## Table of density and volume per atom for crystals of space group P4/mmm

Below are the density and volume per atom of 10 crystals of space group P4/mmm. These were computed, not measured. We used PET-OMat-S as run in UPET 0.3.1. No calculation was needed for the mean atomic mass. The formula fixed it.

| crystal | density (g/cm³) | mean atomic mass (u) | volume per atom (Å³) |
|---|---|---|---|
| ZnAlPt6 | 17.39 | 157.86 | 15.1 |
| AlCuPt2 | 14.17 | 120.17 | 14.1 |
| TaAl | 10.27 | 103.97 | 16.8 |
| Fe8Co7Ni | 8.30 | 57.37 | 11.5 |
| MnAlNi6 | 8.05 | 54.26 | 11.2 |
| Pt3Ir | 21.05 | 194.37 | 15.3 |
| LiNiO2 | 4.77 | 24.41 | 8.5 |
| MnCo6Pt | 10.66 | 75.45 | 11.8 |
| Mn3Fe7Co4 | 8.28 | 56.53 | 11.3 |
| PtIr | 21.40 | 193.65 | 15.0 |

The largest volume per atom belonged to TaAl. It came to 16.8 Å³. The smallest belonged to LiNiO2, at 8.5 Å³. We saw a tendency in the table. Where the mean atomic mass was higher, the volume per atom was mostly larger too. An exception appeared with PtIr. Its mean atomic mass of 193.65 u exceeded the 103.97 u of TaAl. Its volume per atom of 15.0 Å³ was nonetheless smaller than that of TaAl, which was 16.8 Å³.